Worked example: change in volume per atom and distance to the site's neighbours of point defects in crystals that contain silicon

Here we look at 7 point defects in crystals that contain silicon. Their change in volume per atom and distance to the site's neighbours were calculated with r2SCAN, using VASP, and are collected in the table.

```
crystal  crystal structure                      defect  change in volume (%)  mean distance to neighbours (Å)
SiGe3                 P3m1  Sb-doped, cell of 36 atoms                  1.69                           2.6146
SrSiO3    cubic perovskite  Ge-doped, cell of 40 atoms                  1.52                           1.8989
SiC                 P6_3mc  Li-doped, cell of 32 atoms                  1.41                           2.1017
TiSi4C5                 Cm  Al-doped, cell of 30 atoms                  1.11                           2.0068
SiSn           zinc blende  Sb-doped, cell of 32 atoms                  0.67                           2.6450
SiGe5                 P3m1                      10% Ga                  0.02                           2.4673
SiGe2                   Pm   B-doped, cell of 24 atoms                 -3.38                           2.1150
```

The change in volume per atom does not follow the distance to the site's neighbours in any clear way for these crystals. Looking down the change in volume per atom column, the largest value belongs to Sb-doped SiGe3 (1.69 %) and the smallest to B-doped SiGe2 (-3.38 %). If we separate the 3 crystals that contain germanium from the rest, the mean change in volume per atom is -0.56 % for the first group and 1.18 % for the second.